**Results for crystals of space group P-3m1: density of states near the Fermi level and degree of spin polarisation near the Fermi level**

Listed are 20 crystals of space group P-3m1 with their density of states near the Fermi level and degree of spin polarisation near the Fermi level, as calculated by PBEsol in VASP. Mean atomic masses are given for reference and were obtained from the formulae, not from the calculations.

\begin{tabular}{lrrr}
\hline
crystal & DOS within 0.2 eV of the Fermi level (states/eV per atom) & degree of spin polarisation (\%) & mean atomic mass (u) \\
\hline
VPtTe4 & 0.6 & 65.66 & 126.1 \\
CaMn2Bi2 & 1.2 & 51.27 & 113.6 \\
Ni2Pt & 1.6 & 75.07 & 104.2 \\
CrAgTe2 & 0.3 & 60.85 & 103.8 \\
Cs2HfTiBr6 & 0.3 & 16.84 & 97.2 \\
CrCuTe2 & 0.3 & 59.35 & 92.7 \\
NiRh2 & 1.6 & 12.15 & 88.2 \\
CaMn2Sb2 & 1.1 & 39.28 & 78.7 \\
Co3Pd2 & 1.0 & 41.44 & 77.9 \\
CoNiPd & 1.2 & 71.53 & 74.7 \\
Dy2O3 & 2.3 & 100.00 & 74.6 \\
MnCo2CuGe2 & 0.8 & 18.25 & 63.6 \\
BaMn2P2 & 0.7 & 6.80 & 61.8 \\
Co2NiCu3 & 1.0 & 73.14 & 61.2 \\
CaMn2As2 & 0.7 & 9.69 & 60.0 \\
TiZnAg2O4 & 0.7 & 28.41 & 49.1 \\
AlCo2 & 1.1 & 51.80 & 48.3 \\
AlCo & 0.8 & 48.02 & 43.0 \\
Cr2CdSiO6 & 0.4 & 16.05 & 34.0 \\
Na2CuO2 & 0.4 & 97.14 & 28.3 \\
\hline
\end{tabular}

No clear relation between the density of states near the Fermi level and the degree of spin polarisation near the Fermi level is found in this table. A mean degree of spin polarisation near the Fermi level of 25.06 % is obtained for the 5 crystals that contain manganese, compared with 54.50 % for the rest.